This section reports the surface energy and mean nearest-neighbour distance of 19 films with (001) faces that contain cobalt. The values were computed at the EAM level using LAMMPS.

| crystal | crystal structure | film | surface energy (J/m²) | mean nearest-neighbour distance (Å) |
|---|---|---|---|---|
| CoCu2(001) | I4/mmm | 22.0 Å | 1.47 | 2.527 |
| Fe2Co(001) | Fmmm | 17.8 Å | 1.53 | 2.459 |
| FeCoNi(001) | P2/m | 12.3 Å | 1.58 | 2.490 |
| Fe2CoPd(001) | Cmcm | 4.0 Å | 1.65 | 2.448 |
| Fe4Co(001) | I4/mmm | 7.0 Å | 1.66 | 2.459 |
| Fe2CoNi(001) | Cmcm | 6.1 Å | 1.67 | 2.432 |
| Co2Cu(001) | P2/m | 12.3 Å | 1.69 | 2.489 |
| FeCo(001) | Imma | 7.9 Å | 1.77 | 2.430 |
| FeCo2(001) | Cmcm | 10.2 Å | 1.78 | 2.483 |
| Fe3Co2(001) | I4/mmm | 21.1 Å | 1.81 | 2.453 |
| FeCo4Ni4(001) | I4/mmm | 5.2 Å | 1.94 | 2.483 |
| Co3Ni2Pt(001) | I4_1/amd | 21.0 Å | 2.04 | 2.505 |
| CoNi4(001) | C2/m | 5.2 Å | 2.08 | 2.454 |
| Co2NiCu2(001) | Immm | 6.2 Å | 2.28 | 2.480 |
| Co2Ni2Cu(001) | Immm | 18.6 Å | 2.28 | 2.484 |
| Fe2CoPt(001) | Cmcm | 4.1 Å | 2.32 | 2.470 |
| CoNiPt(001) | P2/m | 12.8 Å | 2.56 | 2.512 |
| Al2CoNi(001) | P2_1 | 9.1 Å | 2.63 | 2.391 |
| Co(001) | Fd-3m | 7.6 Å | 2.66 | 2.374 |

There is no discernible relation between the surface energy and the mean nearest-neighbour distance in these data. The mean nearest-neighbour distance ranges from 2.374 Å for Co(001) to 2.527 Å for CoCu2(001).